Calculated band gap and effective hole mass of crystals that contain bromine

The table lists the band gap and effective hole mass of 16 crystals that contain bromine, calculated with PBE in GPAW 26.7.0.

| crystal | structure | band gap (eV) | hole mass (mₑ) |
|---|---|---|---|
| Cs2AgSbBr6 | Fm-3m | 0.9 | 0.378 |
| KZrPBr2 | P-6m2 | 0.3 | 1.181 |
| LiInBr2 | P4/mmm | 1.2 | 0.775 |
| CuAgBr2 | P3m1 | 0.4 | 0.526 |
| CsRbMg2Br6 | P-6m2 | 3.9 | 1.512 |
| Pb2SbBr | P3m1 | 0.4 | 0.765 |
| CuBr | zinc blende | 0.4 | 0.432 |
| Rb3PBr6 | Fm-3m | 2.5 | 1.136 |
| Pb2BrClF2 | P4mm | 3.0 | 1.435 |
| CsGeI2Br | C2 | 1.5 | 0.364 |
| SrMgBr4 | R-3m | 2.6 | 1.206 |
| Ca3Br4F2 | I4/mmm | 4.1 | 2.029 |
| CsSnPbBr5 | Fmmm | 2.5 | 1.831 |
| Rb2BaSrBr6 | P2_1/c | 4.4 | 1.591 |
| Cu2BrCl | P3m1 | 0.4 | 0.669 |
| SrLi4Se2Br2 | P4/mmm | 2.7 | 0.866 |

For most crystals in the table, a larger band gap corresponds to a larger effective hole mass. One exception is CsGeI2Br. Its band gap is larger than that of KZrPBr2 (1.5 eV against 0.3 eV), but its effective hole mass, 0.364 mₑ, is smaller than that of KZrPBr2, 1.181 mₑ. Separating the 3 crystals that contain copper from the others gives mean effective hole masses of 0.542 mₑ and 1.159 mₑ, respectively. The effective hole mass ranges from 0.364 mₑ for CsGeI2Br to 2.029 mₑ for Ca3Br4F2.

Calculations of this kind do not show whether all of these crystals can be made. Some of them exist only on paper.